### Crystals of space group P3m1: density and mean nearest-neighbour distance

The density and mean nearest-neighbour distance of 11 crystals of space group P3m1 were calculated with SevenNet-0 in SevenNet and are gathered in the table that follows. Mean atomic masses are listed for reference. They follow from the formulas rather than from the calculations.

| crystal | mean atomic mass (u) | density (g/cm³) | mean nearest-neighbour distance (Å) |
|---|---|---|---|
| Hf3Nb3Al2C4 | 76 | 8.7 | 2.3481 |
| Zr2Nb4C3N3 | 53 | 7.5 | 2.2426 |
| ZnHg2Se3 | 117 | 6.9 | 2.5997 |
| La2LuY3O9 | 58 | 6.6 | 2.3211 |
| La3AlO6 | 54 | 6.0 | 2.2586 |
| Ni2SeS | 57 | 5.6 | 2.1879 |
| AlInSbN | 69 | 5.2 | 2.1432 |
| SnGeSiC | 58 | 5.1 | 2.0919 |
| Ga3AlAs4 | 67 | 4.7 | 2.4859 |
| ZrSi7C8 | 24 | 3.6 | 1.9056 |
| Al5BN6 | 19 | 3.2 | 1.8116 |

On the whole, the mean atomic mass follows the mean nearest-neighbour distance. Where the mean nearest-neighbour distance is larger, the mean atomic mass is usually higher too. Compare Zr2Nb4C3N3 with SnGeSiC. The former has the larger mean nearest-neighbour distance, 2.2426 Å against 2.0919 Å, but its mean atomic mass is lower, 53 u against 58 u. At 2.5997 Å, the mean nearest-neighbour distance of ZnHg2Se3 is the largest listed, whereas that of Al5BN6, at 1.8116 Å, is the smallest.